The table lists the mean nearest-neighbour distance and surface energy of 11 films that contain lithium, as calculated with PET-MAD-S 1.6 in UPET.

| crystal | crystal structure | film | mean nearest-neighbour distance (Å) | surface energy (J/m²) |
|---|---|---|---|---|
| LiMoO2(11-20) | R-3m | 8.3 Å | 2.01 | 1.5 |
| LiCuPd2(110) | Heusler | 6.4 Å | 2.52 | 1.4 |
| LiPd2Ge(110) | Heusler | 8.5 Å | 2.54 | 0.9 |
| LiCd(111) | Fd-3m | 11.6 Å | 2.80 | 0.7 |
| LiZn(111) | Fd-3m | 14.2 Å | 2.59 | 0.7 |
| CaLiMg2(110) | P4/mmm | 5.1 Å | 3.15 | 0.5 |
| Li2CdGe(110) | Heusler | 4.5 Å | 2.75 | 0.5 |
| LiInTe2(11-20) | P3m1 | 6.8 Å | 2.71 | 0.3 |
| LiAgCl2(11-20) | R-3m | 3.7 Å | 2.33 | 0.2 |
| CsLiBr2(100) | P4/nmm | 10.5 Å | 2.78 | 0.2 |
| LiCuBrCl(11-20) | P3m1 | 9.7 Å | 2.31 | 0.1 |

Across the table, the mean nearest-neighbour distance shows no clear dependence on the surface energy. At the top of the range in mean nearest-neighbour distance stands CaLiMg2(110) with 3.15 Å. At the bottom stands LiMoO2(11-20) with 2.01 Å.